Computed formation energy and lattice parameter a of crystals of space group P31m that contain antimony

Listed here are 10 crystals of space group P31m that contain antimony, each with its formation energy and lattice parameter a as calculated in Quantum ESPRESSO 7.5 at the PBEsol level.

```
crystal         formation energy (eV/atom)  a (Å)
B6Sb3AsP2                           0.1633   6.00
ZrRuSb                             -0.5853   6.78
Al6SbAs3P2                         -0.4161   6.94
Al6SbAs5                           -0.3698   7.03
Al6Sb5As                           -0.1629   7.42
AlGa5Sb6                           -0.1119   7.46
Sr3Al6InCd2Sb3                     -0.1644   7.64
AlGa2In3Sb6                        -0.0656   7.71
Al2GaIn3Sb6                        -0.0683   7.72
Sr3Al6In2CdSb3                     -0.1867   7.73
```

Looking at the lattice parameter a, the values span from 6.00 Å for B6Sb3AsP2 to 7.73 Å for Sr3Al6In2CdSb3. In this table the lattice parameter a and the formation energy show no clear relation to each other. The 4 crystals that contain indium have a mean lattice parameter a of 7.70 Å, while the others average 6.94 Å.